## The mean nearest-neighbour distance and surface energy of films that contain tellurium

The table below lists the mean nearest-neighbour distance and surface energy of 9 films that contain tellurium, all calculated with PET-OMat-S in UPET 0.3.1.

| crystal | crystal structure | film | mean nearest-neighbour distance (Å) | surface energy (J/m²) |
|---|---|---|---|---|
| Cd2TeSe(11-20) | P3m1 | 4.5 Å | 2.6604 | 0.2 |
| FeTeS(100) | Pmn2_1 | 5.4 Å | 2.2332 | 0.8 |
| Ge2SnTe2Se(11-20) | P3m1 | 6.3 Å | 2.6825 | 0.3 |
| HfGeTe4(110) | Cmc2_1 | 7.7 Å | 2.7372 | 0.5 |
| PtTe2(10-10) | CdI2 type | 14.0 Å | 2.6831 | 0.6 |
| IrTe2(001) | C2/m | 9.0 Å | 2.6122 | 0.7 |
| ZnHg2Te3(010) | Imm2 | 20.6 Å | 2.7408 | 0.1 |
| Cd3HgTe4(010) | Cm | 11.5 Å | 2.8255 | 0.1 |
| CdTe(110) | zinc blende | 9.1 Å | 2.8160 | 0.2 |

Look down the table and a trend appears: crystals whose surface energy is higher usually have a mean nearest-neighbour distance that is smaller. HfGeTe4(110) and Cd2TeSe(11-20) go against this trend. HfGeTe4(110) has the higher surface energy (0.5 J/m² against 0.2 J/m²), yet its mean nearest-neighbour distance is larger, at 2.7372 Å against 2.6604 Å.